Crystals that contain copper: Fermi velocity and density of states near the Fermi level

Calculations with PBE+SOC in Elk gave Fermi velocity and density of states near the Fermi level for 10 crystals that contain copper. The results are listed below. These calculations start from structures relaxed with another method, PBEsol. The column for mean atomic mass is not a result of the calculations. It is taken from the formula.

| crystal | structure | mean Fermi velocity (×10⁵ m/s) | DOS within 0.2 eV of the Fermi level (states/eV per atom) | mean atomic mass (u) |
|---|---|---|---|---|
| CuRh | WC type | 2.58 | 1.5 | 83.2 |
| YCu | CsCl type | 5.80 | 0.6 | 76.2 |
| LiCu2 | P6/mmm | 9.87 | 0.3 | 44.7 |
| InCu2 | P6/mmm | 11.06 | 0.2 | 80.6 |
| LuInCu2 | Heusler | 7.10 | 0.3 | 104.2 |
| Zn2CuAu | Heusler | 13.45 | 0.2 | 97.8 |
| In2Cu | CdI2 type | 11.10 | 0.3 | 97.7 |
| CoCu | WC type | 2.90 | 1.0 | 61.2 |
| CuPt | WC type | 6.73 | 0.4 | 129.3 |
| LaCu2 | P6/mmm | 5.35 | 0.6 | 88.7 |

The Fermi velocity is highest for Zn2CuAu (13.45 ×10⁵ m/s) and lowest for CuRh (2.58 ×10⁵ m/s). Sorted by Fermi velocity, the crystals show a mostly falling density of states near the Fermi level. A crystal with a higher Fermi velocity usually has a lower density of states near the Fermi level. In2Cu and InCu2 break the trend. The Fermi velocity is higher for In2Cu (11.10 ×10⁵ m/s) than for InCu2 (11.06 ×10⁵ m/s). The density of states near the Fermi level is higher for In2Cu (0.3 states/eV per atom) than for InCu2 (0.2 states/eV per atom).